# Change in volume per atom and substitution energy for a set of chlorine-doped crystals

Shown below are 11 chlorine-doped crystals with their change in volume per atom and substitution energy. All values were calculated with PBEsol using the unnamed code.

| crystal | crystal structure | defect | change in volume (%) | substitution energy (eV) |
|---|---|---|---|---|
| WC | Immm | Cl-doped, −1.5% biaxial strain in the (110) plane, cell of 32 atoms | 3.6 | 2.9 |
| La2O3 | C2/m | Cl-doped, −4.5% biaxial strain in the (11-20) plane, cell of 25 atoms | 2.7 | 3.7 |
| CuBSe2 | I-42d | Cl-doped, cell of 32 atoms | 1.1 | 0.8 |
| K6Si2O7 | P2_1/c | Cl-doped, cell of 30 atoms | 7.7 | 3.7 |
| AlMoB | Cmcm | Cl-doped, cell of 30 atoms | 5.0 | 6.2 |
| BiFeO3 | R3c | Cl-doped, cell of 30 atoms | 6.2 | 2.1 |
| CaCu2O3 | Pmmn | Cl-doped, cell of 48 atoms | 2.4 | 2.0 |
| BaSrTi2O6 | R3m | Cl-doped, cell of 30 atoms | 3.7 | 3.0 |
| MgSiN2 | Pna2_1 | Cl-doped, cell of 32 atoms | 5.5 | 5.1 |
| GaP | zinc blende | Cl-doped, cell of 32 atoms | 1.6 | 1.9 |
| Cd3Hg3Te4Se2 | Cm | Cl-doped, cell of 24 atoms | 2.5 | 0.1 |

Of the crystals in the table, Cl-doped K6Si2O7 has the largest change in volume per atom at 7.7 %, and Cl-doped CuBSe2 has the smallest, at 1.1 %. The change in volume per atom generally follows the substitution energy. A higher substitution energy usually comes with a larger change in volume per atom, though not in every case. One counterexample is Cl-doped La2O3, whose substitution energy of 3.7 eV is higher than that of Cl-doped BiFeO3 (2.1 eV), although its change in volume per atom, 2.7 %, is smaller than the 6.2 % of Cl-doped BiFeO3. The same holds for Cl-doped AlMoB and Cl-doped K6Si2O7: although Cl-doped AlMoB has a higher substitution energy, 6.2 eV compared with 3.7 eV, its change in volume per atom (5.0 %) is smaller than that of Cl-doped K6Si2O7 (7.7 %). All defects considered are neutral. Their energies refer to atoms exchanged with the pure elements.